# Crystals of space group R-3c that contain arsenic: density and volume per atom

Calculations with PBE, run in VASP, supply the density and volume per atom of the 11 crystals of space group R-3c that contain arsenic in the table. The formula alone determines the mean atomic mass, so this column is not a calculated result. Calculations with PBE usually yield slightly too large volumes and, as a result, slightly too low densities.

\begin{tabular}{lrrr}
\hline
crystal & mean atomic mass (u) & density (g/cm³) & volume per atom (Å³) \\
\hline
As3P2 & 57.3 & 4.7 & 20.4 \\
Si2As3 & 56.2 & 4.7 & 19.8 \\
Ga2As3 & 72.8 & 5.2 & 23.1 \\
Ge3As2 & 73.5 & 5.3 & 22.9 \\
As3Se2 & 76.5 & 5.3 & 23.9 \\
NaAsTe3 & 96.1 & 5.4 & 29.3 \\
Sb2As3 & 93.7 & 5.6 & 27.9 \\
In3As2 & 98.9 & 5.7 & 29.0 \\
Sn3As2 & 101.2 & 5.9 & 28.6 \\
Sb3As2 & 103.0 & 5.9 & 29.0 \\
Tl3As2 & 152.6 & 8.1 & 31.3 \\
\hline
\end{tabular}

Si2As3 has the smallest volume per atom of the set and Tl3As2 the largest, with 19.8 Å³ and 31.3 Å³. As a rule, the crystals with the higher mean atomic mass also show the larger volume per atom. One exception involves Sn3As2 and NaAsTe3. Although Sn3As2 has the higher mean atomic mass, with 101.2 u against 96.1 u, its volume per atom of 28.6 Å³ is smaller than that of NaAsTe3, 29.3 Å³.